# Crystals that contain manganese: calculated band gap and net spin moment per atom

Using HSE06 in the unnamed plane-wave code, we calculated the band gap and net spin moment per atom of 6 crystals that contain manganese, which the table below summarizes. Prior to these calculations, the structures were relaxed with rVV10. Mean atomic masses are obtained from the formula and are not results of the calculations.

| crystal | band gap (eV) | mean atomic mass (u) | net moment per atom (μB) |
|---|---|---|---|
| MnFeH4O4 (P2/m) | 2.478 | 17.9 | 0.90 |
| MnCrAl2Cl4O4 (Fmm2) | 1.828 | 30.6 | 0.58 |
| MnCl3 (P3_212) | 1.532 | 40.3 | 1.00 |
| MnBrN (P-6m2) | 1.922 | 49.6 | 1.33 |
| MnSbS3 (R-3) | 0.355 | 54.6 | 0.00 |
| Mn2SbBr (P3m1) | 0.000 | 77.9 | 0.00 |

Of the crystals in the table, MnFeH4O4 has the largest band gap (2.478 eV) and Mn2SbBr the smallest band gap (0.000 eV). Where the mean atomic mass is higher, the band gap is usually smaller. The trend does not hold for MnBrN and MnCrAl2Cl4O4. Although the mean atomic mass of MnBrN is higher (49.6 u compared with 30.6 u), its band gap is larger, at 1.922 eV against 1.828 eV.